For 15 crystals of space group R-3m that contain sulfur, the table reports the mean nearest-neighbour distance, band gap and lattice parameter c. These are calculated values: GPAW was used with LDA throughout. The column with the mean atomic mass is derived from the formula of each crystal rather than calculated.

```
crystal	mean nearest-neighbour distance (Å)	band gap (eV)	c (Å)	mean atomic mass (u)
NaLuS2	2.69	1.90	19.3969	65.52
Pb2SeS	2.95	0.00	20.5534	131.36
TaS2	2.44	0.00	17.7364	81.69
RbScS2	2.72	1.46	22.1919	48.64
YAgS2	2.70	1.76	17.4925	65.22
Mg2SeS	2.61	1.87	18.2222	39.91
HgPbS2	2.77	0.00	19.1647	117.98
RbYS2	2.84	2.00	22.3499	59.62
ZnHgS2	2.55	0.00	18.1541	82.52
CdHgS2	2.68	0.00	18.6170	94.28
RbLaS2	2.97	2.38	22.2590	72.12
AlAuS2	2.31	1.33	21.3061	72.02
Sn2SeS	2.87	0.00	20.0213	87.11
BS	1.81	1.69	19.8789	21.44
Cd2SeS	2.71	0.00	18.9125	83.96
```

As a general tendency, the band gap is smaller where the mean atomic mass is higher. Not every pair follows the trend. RbLaS2, whose mean atomic mass is higher than that of RbScS2 (72.12 u versus 48.64 u), has a band gap of 2.38 eV, which is larger than the 1.46 eV found for RbScS2. Another case is NaLuS2, whose mean atomic mass of 65.52 u is higher than the 21.44 u of BS, while its band gap, 1.90 eV, is larger than the 1.69 eV of BS. The band gap increases step by step along RbScS2 1.46 eV, RbYS2 2.00 eV, RbLaS2 2.38 eV, where one element is exchanged for the one below it in the same group.